Density of states near the Fermi level and work function for a set of films with (010) faces

The following table gathers 14 films with (010) faces, together with their density of states near the Fermi level and work function as calculated at the PBE level in GPAW 26.7.0.

| crystal | crystal structure | film | DOS within 0.2 eV of the Fermi level (states/eV per atom) | work function (eV) |
|---|---|---|---|---|
| W3MoSi8(010) | Immm | 3.9 Å | 1.1 | 4.494 |
| Fe3Co2Ni(010) | Cmmm | 5.8 Å | 1.1 | 4.790 |
| VFeB2(010) | Amm2 | 4.5 Å | 1.0 | 4.437 |
| W2Mo(010) | Cmmm | 9.5 Å | 1.0 | 4.029 |
| ZnCuS2(010) | Pmc2_1 | 13.0 Å | 0.7 | 5.666 |
| HfTiSi2(010) | P2_1/m | 3.7 Å | 0.7 | 4.157 |
| ZrWSi2Ge2(010) | Amm2 | 4.8 Å | 0.7 | 4.058 |
| WMoSi2Ge2(010) | Cm | 4.9 Å | 0.7 | 4.634 |
| NiPdSiGe(010) | Pmc2_1 | 6.1 Å | 0.5 | 4.214 |
| NiPtGe2(010) | P2_1/m | 7.3 Å | 0.5 | 4.631 |
| Pt3Te2Se4(010) | C2/m | 7.7 Å | 0.5 | 4.846 |
| BeAlNi3Si(010) | – | 12 Å, Si at the surface | 0.5 | 4.954 |
| Nb2Se3(010) | P2_1/m | 6.9 Å | 0.5 | 4.847 |
| ZnGa8Pt(010) | C222 | 17.3 Å | 0.4 | 4.021 |

As for the work function, the two ends of the range are marked by ZnCuS2(010) with 5.666 eV and by ZnGa8Pt(010) with 4.021 eV. If you compare the work function with the density of states near the Fermi level, you will not find a consistent pattern in this table.